This table gives calculated values of the mean nearest-neighbour distance, density of states near the Fermi level and Fermi velocity for 8 crystals that contain niobium. The calculations used PBEsol and were carried out in VASP.

| crystal | structure | mean nearest-neighbour distance (Å) | DOS within 0.2 eV of the Fermi level (states/eV per atom) | mean Fermi velocity (×10⁵ m/s) |
|---|---|---|---|---|
| NbGaO2 | R-3m | 2.12 | 0.36 | 5.594 |
| TaNbSi | P3m1 | 2.54 | 0.49 | 5.160 |
| ZrNbN2 | P-3m1 | 2.24 | 0.49 | 4.055 |
| TaNbMo2 | C2/m | 2.74 | 0.65 | 6.682 |
| NbGe2Sn | P-4m2 | 2.56 | 0.76 | 3.527 |
| NbAl2Pt | I-4m2 | 2.69 | 0.78 | 3.276 |
| TaNb | P4/nmm | 2.83 | 1.33 | 5.240 |
| TaNb3 | P4/mmm | 2.83 | 1.47 | 4.871 |

The mean nearest-neighbour distance and the density of states near the Fermi level vary largely in the same direction: a larger mean nearest-neighbour distance usually coincides with a higher density of states near the Fermi level. A counterexample is provided by TaNbMo2 and NbGe2Sn. With a mean nearest-neighbour distance of 2.74 Å, TaNbMo2 exceeds the 2.56 Å of NbGe2Sn in this respect, yet its density of states near the Fermi level is lower: 0.65 states/eV per atom, as opposed to 0.76 states/eV per atom for NbGe2Sn.